For 9 crystals that contain calcium we now have volume per atom and density, calculated at the SevenNet-0 level in SevenNet. They are all in the table.

```
crystal       structure  volume per atom (Å³)  density (g/cm³)
Ba2CaTi3O9        P-3m1                12.680            5.259
CaV2As2           P-3m1                19.413            4.992
CaMgO4           P2_1/c                11.469            3.098
CaCrO4         I4_1/amd                14.264            3.028
CaAlF5             C2/c                13.602            2.826
Ca2SeS            P-6m2                30.776            2.579
CaAl2       cubic Laves                21.493            2.422
Ca3PCl3           Pm-3m                26.818            2.278
CaLi2          I4_1/amd                27.501            1.086
```

The volume per atom of Ca2SeS is largest in the table at 30.776 Å³, while that of CaMgO4 is smallest at 11.469 Å³. In most cases the crystal with the higher density has the smaller volume per atom. CaV2As2 and CaAlF5 don't fit this. The density of CaV2As2 is higher (4.992 g/cm³ vs. 2.826 g/cm³), but its volume per atom of 19.413 Å³ is larger than the 13.602 Å³ of CaAlF5. Although the atoms of CaV2As2 take up more room than those of CaAlF5, CaV2As2 is the denser one. Its mean atomic mass is 58.36 u compared with 23.15 u, and that more than makes up for the larger volume. Ca2SeS also goes against the trend when compared with Ca3PCl3. It has the higher density, 2.579 g/cm³ to 2.278 g/cm³, and still its volume per atom of 30.776 Å³ is larger than the 26.818 Å³ found for Ca3PCl3. Why is Ca2SeS denser than Ca3PCl3 when its volume per atom is larger? Its atoms weigh more on average, 47.80 u against 36.79 u, and density is simply mean atomic mass divided by volume per atom.